## Crystals with the zinc-blende structure that contain oxygen: lattice parameters a

The lattice parameters a given here for 11 crystals with the zinc-blende structure that contain oxygen were calculated, with r2SCAN as the method and VASP as the code. The mean atomic mass is not a result of the calculations. It follows directly from the formula.

```
crystal  mean atomic mass (u)   a (Å)
BeO                     12.51  3.8013
LiO                     11.47  4.3672
CuO                     39.77  4.4692
MgO                     20.15  4.5575
ZnO                     40.69  4.5606
PdO                     61.21  4.8318
CdO                     64.20  5.0940
HgO                    108.29  5.2392
GdO                     86.62  5.3597
SrO                     51.81  5.5975
RbO                     50.73  6.2960
```

The mean atomic mass and the lattice parameter a broadly follow each other in this table: where one is higher, the other is mostly larger. Compare CdO and RbO: CdO has a higher mean atomic mass, 64.20 u against 50.73 u, and still its lattice parameter a of 5.0940 Å is smaller than the 6.2960 Å of RbO. For ZnO 4.5606 Å, CdO 5.0940 Å, HgO 5.2392 Å, where one element moves down a group, the lattice parameter a rises at every step.